We calculated the volume per atom, minimum direct gap and formation energy of 9 crystals of three elements. The method was revPBE, and the program was GPAW 26.7.0. The results are in the table. Unlike the other columns, the mean atomic mass was not computed. It was derived from the formula.

```
crystal	volume per atom (Å³)	minimum direct gap (eV)	formation energy (eV/atom)	mean atomic mass (u)
ZnSiN2 (R3m)	10.99	0.508	-0.282	30.4
Ge2Se3S (C2)	30.35	1.921	-0.262	69.0
HfGeO4 (P-4m2)	11.14	0.894	-2.096	52.5
TiGeO4 (P-4m2)	10.69	1.972	-1.961	30.7
ScCuF4 (R-3m)	12.79	0.810	-2.660	30.7
LiTaO3 (R-3)	11.96	4.460	-2.521	47.2
Si5Ge6Sn (P-4m2)	23.62	0.414	0.063	57.9
ZrGeO4 (P-4m2)	11.20	0.979	-2.107	38.0
GaInO3 (R3c)	11.74	1.429	-1.498	46.5
```

Of all the crystals, Ge2Se3S reached the largest volume per atom: 30.35 Å³. TiGeO4 had the smallest volume per atom: 10.69 Å³. We saw a tendency in the table. Where the volume per atom was larger, the mean atomic mass was mostly higher too. Compare ScCuF4 with HfGeO4. The volume per atom of ScCuF4 was 12.79 Å³, that of HfGeO4 was 11.14 Å³. The mean atomic mass came to 30.7 u and 52.5 u. So the mean atomic mass of ScCuF4 was lower, against the tendency. A similar volume per atom did not mean a similar mean atomic mass. ZnSiN2 and HfGeO4 had volume per atom values of 10.99 Å³ and 11.14 Å³, but mean atomic mass values of 30.4 u and 52.5 u. The 5 crystals that contain oxygen had a mean volume per atom of 11.35 Å³. The others averaged 19.44 Å³.